Each of the 8 films with (11-20) faces that contain arsenic in the table was calculated with r2SCAN+D3(BJ) in VASP, and the columns give the electron affinity and minimum direct gap that came out. Before these calculations, the structures had already been relaxed with PBEsol.

```
crystal           crystal structure                    film  electron affinity (eV)  minimum direct gap (eV)
Cd4AsPCl2(11-20)                  –  9 Å, As at the surface                   4.203                    1.177
In3As2N(11-20)                 P3m1                   6.0 Å                   4.485                    0.838
AlGaAsN(11-20)                  R3m                   7.1 Å                   4.452                    0.713
AlInAsP(11-20)                 P3m1                   8.2 Å                   3.734                    2.131
Al3As2P(11-20)                 P3m1                   5.9 Å                   5.105                    0.662
Al5Sb4As(11-20)                 R3m                   8.6 Å                   4.198                    1.380
AlAs(11-20)                wurtzite                   4.0 Å                   3.642                    2.435
Ga3In2As5(11-20)                R3m                   4.1 Å                   3.600                    1.992
```

Among these crystals, Al3As2P(11-20) has the smallest minimum direct gap, 0.662 eV, while AlAs(11-20) has the largest minimum direct gap, 2.435 eV. If you compare two crystals from the table, the one with the larger electron affinity usually has the smaller minimum direct gap. The tendency does not hold for In3As2N(11-20) and AlGaAsN(11-20). The electron affinity of In3As2N(11-20) is larger, 4.485 eV compared with 4.452 eV, but its minimum direct gap, 0.838 eV, is larger than that of AlGaAsN(11-20), 0.713 eV.